Calculated values of density, shear modulus and elastic constant C33 for crystals of four elements

We calculated the density, shear modulus and elastic constant C33 of 15 crystals of four elements with PET-OMAD-S, using UPET, and collect the results in the table below.

```
crystal             density (g/cm³)  shear modulus (GPa)  C33 (GPa)
Ta3V2WC6 (P-6)                11.47               123.84     633.87
ZrHfNbN3 (P3m1)                9.98               140.54     384.69
SrZrB4C4 (P4/m)                4.50               126.72     206.27
LiBe2SiGe (P4/nmm)             3.00                43.60     188.99
Cu4Ag2AuSn (P3m1)             10.65                27.74     169.11
Zr2AlRh4Bi (R-3m)             10.30                33.46     168.38
LuScPt2Bi2 (R3m)              12.33                45.22     163.74
AlGaSbAs (R3m)                 4.75                30.38     109.76
AlGa2InAs4 (P-42m)             5.00                32.28      90.32
InCuTeS (R3m)                  5.49                14.73      85.39
BaZnAsF (P4/nmm)               5.91                28.57      68.13
SrAlSiH (P3m1)                 3.25                40.44      59.20
SrAlGeH (P3m1)                 4.17                37.56      59.07
ZnHgSiSe4 (I-4)                6.00                20.22      48.89
LaTlAsCl (R3m)                 6.07                 9.85      25.92
```

- With a shear modulus of 140.54 GPa, ZrHfNbN3 stands at the upper end of the range, while LaTlAsCl, at 9.85 GPa, marks the lower end.
- A higher elastic constant C33 is, for most of the crystals, accompanied by a higher shear modulus.
- Comparing Cu4Ag2AuSn and SrAlSiH shows a deviation from this behaviour, since Cu4Ag2AuSn combines a higher elastic constant C33 (169.11 GPa against 59.20 GPa) with a shear modulus that is lower (27.74 GPa against 40.44 GPa).